### Table of maximum shift of a host atom, outward shift of the neighbours and gap between filled and empty levels for point defects in crystals that contain gallium

For each of 9 point defects in crystals that contain gallium, the table gives the maximum shift of a host atom, outward shift of the neighbours and gap between filled and empty levels as calculated with r2SCAN in the unnamed code.

```
crystal      crystal structure                                             defect  max. shift of a host atom (Å)  mean outward shift of neighbours (Å)  gap between filled and empty levels (eV)
Ga2InP3                 P6_3mc         Ga vacancy (site 1 of 2), cell of 35 atoms                            0.5                                 -0.13                                       0.0
Ga3In4AsP6                  Cm   P-on-In antisite (site 3 of 4), cell of 28 atoms                            0.3                                 -0.11                                       0.2
GaIn4Sb3As2                 Cm  Ga-on-Sb antisite (site 3 of 3), cell of 30 atoms                            0.2                                 -0.17                                       0.0
RbGaSbH                   P3m1                Ga-on-Sb antisite, cell of 36 atoms                            0.1                                 -0.10                                       0.6
GaInAs2                    R3m                As-on-In antisite, cell of 28 atoms                            0.1                                 -0.01                                       0.1
Ga3AsP2                     Cm   P-on-As antisite (site 2 of 2), cell of 36 atoms                            0.1                                 -0.06                                       1.8
Al2GaInO6                   R3                Al-on-Ga antisite, cell of 40 atoms                            0.1                                 -0.05                                       4.0
Sc3GaN4                 P4/mmm  Ga-on-Sc antisite (site 2 of 2), cell of 32 atoms                            0.0                                 -0.02                                       1.0
Al5GaP6                     Cm  Ga-on-Al antisite (site 3 of 5), cell of 48 atoms                            0.0                                  0.00                                       1.9
```

Where the maximum shift of a host atom is larger, the outward shift of the neighbours is generally smaller. Compare the Ga vacancy in Ga2InP3 with the Ga-on-Sb antisite in GaIn4Sb3As2: the maximum shift of a host atom is 0.5 Å for the Ga vacancy in Ga2InP3 and 0.2 Å for the Ga-on-Sb antisite in GaIn4Sb3As2, so larger for the Ga vacancy in Ga2InP3, whereas the outward shift of the neighbours of the Ga vacancy in Ga2InP3, -0.13 Å, is larger than that of the Ga-on-Sb antisite in GaIn4Sb3As2, -0.17 Å. The outward shift of the neighbours ranges from -0.17 Å for the Ga-on-Sb antisite in GaIn4Sb3As2 to 0.00 Å for the Ga-on-Al antisite in Al5GaP6.